**Calculated distance to the site's neighbours, change in volume per atom and substitution energy for point defects in crystals that contain sulfur**

This table covers 17 point defects in crystals that contain sulfur and gives distance to the site's neighbours, change in volume per atom and substitution energy for each. The values come from optB88-vdW calculations run in CP2K.

```
crystal    crystal structure                                                                 defect  mean distance to neighbours (Å)  change in volume (%)  substitution energy (eV)
Nb2WMoS8                Pmm2                                             In-doped, cell of 24 atoms                            2.603                 2.604                     4.306
TaWS4                  P-6m2                                             Al-doped, cell of 24 atoms                            2.453                 1.339                     2.485
TaMoS4                 P-6m2                                             As-doped, cell of 24 atoms                            2.574                 0.544                     2.102
HfSnS4                  P2/m    Nb-doped, +1.5% biaxial strain in the (100) plane, cell of 24 atoms                            2.495                -0.053                     1.642
HfWTe3S                 P3m1                                             Ta-doped, cell of 24 atoms                            2.526                -1.385                     1.472
Hf2TeSe2S               P3m1                                             Sb-doped, cell of 24 atoms                            2.958                -0.541                     1.298
HfS2               CdI2 type                                             Ti-doped, cell of 27 atoms                            2.469                -1.349                     1.077
PtSnS4                 P-3m1     Sb-doped, +2% biaxial strain in the (0001) plane, cell of 24 atoms                            2.672                 0.171                     0.978
ReSnS4                 P-6m2                                             Sb-doped, cell of 24 atoms                            2.831                 1.773                     0.618
WS2                 P6_3/mmc                                             Lu-doped, cell of 24 atoms                            2.549                 3.191                     0.616
HfTiSn2S8                 Cm                                             Bi-doped, cell of 24 atoms                            2.729                 1.511                     0.581
PtSn2Se5S               P3m1                                             As-doped, cell of 36 atoms                            2.575                -0.234                     0.551
HfTeS                   P3m1                                             Cl-doped, cell of 27 atoms                            2.736                 0.177                     0.399
K2SnAs2S6                P-3                                             Si-doped, cell of 33 atoms                            2.055                 3.059                     0.116
WTeS                   P-3m1  As-doped, −2.25% biaxial strain in the (0001) plane, cell of 24 atoms                            2.581                -1.523                    -0.289
TiS2                I4_1/amd                                             Sc-doped, cell of 24 atoms                            2.547                 1.959                    -0.359
Sn2TeS3                 P3m1                                             Cl-doped, cell of 24 atoms                            2.885                 1.293                    -0.539
```

Substitution energy and change in volume per atom show no clear relation in this table. No crystal in the table exceeds Lu-doped WS2 in change in volume per atom, at 3.191 %. None falls below As-doped WTeS, at -1.523 %. The defects are neutral. Their energies are for atoms exchanged with the pure elements.